# Computed formation energy, density and mean nearest-neighbour distance for crystals of four elements

Below are 16 crystals of four elements. The columns give their formation energy, density and mean nearest-neighbour distance. These values come from r2SCAN calculations in VASP. Mean atomic mass is taken from the formula. It is not part of the computed results.

\begin{tabular}{lrrrr}
\hline
crystal & formation energy (eV/atom) & density (g/cm³) & mean atomic mass (u) & mean nearest-neighbour distance (Å) \\
\hline
Si3GeSnC (Cm) & 0.39 & 4.206 & 47.93 & 2.134 \\
AlInSn4N2 (P-6m2) & 0.39 & 6.562 & 80.58 & 2.586 \\
Cu3Au3Sn5Sb (P3m1) & -0.07 & 9.904 & 124.74 & 2.681 \\
InAu2PdSn4 (P2/m) & -0.17 & 9.547 & 136.25 & 2.758 \\
VW2Si4Ge2 (C2/m) & -0.20 & 9.100 & 75.14 & 2.586 \\
Zn3Hg3Te5O (P3m1) & -0.26 & 6.906 & 120.99 & 2.579 \\
Li2BiSbTe4 (Pmma) & -0.48 & 6.030 & 106.88 & 2.986 \\
NaSbTeSe (P2/m) & -0.61 & 5.040 & 87.83 & 2.999 \\
Zr2TaMoC4 (C2/m) & -0.74 & 8.939 & 63.42 & 2.250 \\
Ti2MoCN2 (I4mm) & -1.16 & 6.460 & 38.62 & 2.095 \\
Cs2NiBrCl5 (I4mm) & -1.40 & 3.553 & 64.63 & 2.567 \\
Na2SrSiS4 (I-42m) & -1.50 & 2.575 & 36.24 & 2.391 \\
HfTiNbN3 (I4mm) & -1.72 & 9.310 & 60.21 & 2.142 \\
Nb2VSnO8 (Imm2) & -2.59 & 5.736 & 40.29 & 1.991 \\
Ti2TaVO8 (Pmmm) & -3.09 & 5.856 & 37.97 & 1.967 \\
ZrHf4GeO12 (I222) & -3.21 & 4.346 & 59.43 & 1.881 \\
\hline
\end{tabular}

4 crystals contain oxygen. Their mean formation energy is -2.29 eV/atom. The mean for the others is -0.61 eV/atom. The mean nearest-neighbour distance mostly grows with the formation energy. A few crystals may break this pattern. Si3GeSnC and NaSbTeSe go against this tendency. Si3GeSnC has the higher formation energy, 0.39 eV/atom against -0.61 eV/atom. Yet its mean nearest-neighbour distance is smaller, 2.134 Å against 2.999 Å.